### Minimum direct gaps of crystals that contain oxygen

The table lists the minimum direct gaps of 14 crystals that contain oxygen, calculated with GLLB-SC in GPAW. Each structure was first relaxed with PBE. The mean atomic mass is not a calculated result but follows from the formula.

| crystal | minimum direct gap (eV) | mean atomic mass (u) |
|---|---|---|
| SnO2 (rutile) | 2.6 | 50.2 |
| AgBiO2 (P6_3/mmc) | 3.0 | 87.2 |
| SnSiO4 (I4_1/a) | 4.0 | 35.1 |
| Nb2O5 (Pmm2) | 4.0 | 38.0 |
| ZrTiPb2O6 (I4mm) | 4.5 | 64.9 |
| Y2TaNbO8 (Immm) | 4.7 | 48.3 |
| SiGeO4 (I4_1md) | 4.9 | 27.5 |
| LiIO3 (P6_3) | 6.0 | 36.4 |
| Sr2I2O (Ibam) | 6.1 | 89.0 |
| CaWO4 (I4_1/a) | 6.3 | 48.0 |
| HfO2 (rutile) | 6.9 | 70.2 |
| Sr2ZrHfO6 (I4/m) | 6.9 | 54.1 |
| ZrO2 (Pca2_1) | 7.1 | 41.1 |
| SiO2 (P3_221) | 9.9 | 20.0 |

No clear link between mean atomic mass and minimum direct gap appears in these values. The largest minimum direct gap belongs to SiO2 (9.9 eV), the smallest to SnO2 (2.6 eV).